Table of effective electron mass and minimum direct gap: crystals that contain magnesium

The table lists effective electron mass and minimum direct gap for 9 crystals that contain magnesium, calculated with PBEsol in GPAW 26.7.0. Mean atomic masses are fixed by the formulas and need no calculation.

```
crystal      structure  electron mass (mₑ)  mean atomic mass (u)  minimum direct gap (eV)
MgZn5Te3S3        P3m1               0.130                  69.2                      0.4
Mg2SiGeN4         P2_1               0.307                  25.7                      3.6
MgZn2O3           Imm2               0.223                  33.8                      1.4
Mg3Zn3Cd2O8         Cm               0.203                  38.9                      0.6
Mg6Te5Se          P3m1               0.207                  71.9                      2.0
MgZn2CdS4        I-42m               0.182                  49.5                      2.0
MgZnSi2O6           Cm               0.383                  24.2                      3.5
MgZn2Cd3S6        P3m1               0.156                  57.1                      1.4
MgIn2GeO6           R3               0.232                  42.3                      2.1
```

By and large, the crystals with the larger effective electron mass are also those with the larger minimum direct gap. Compare MgZn2O3 with MgZn2CdS4. With 0.223 mₑ, MgZn2O3 has the larger effective electron mass (against 0.182 mₑ), yet its minimum direct gap of 1.4 eV is smaller than the 2.0 eV of MgZn2CdS4. Mean effective electron mass: 0.156 mₑ for the 3 crystals that contain sulfur, 0.259 mₑ for the rest.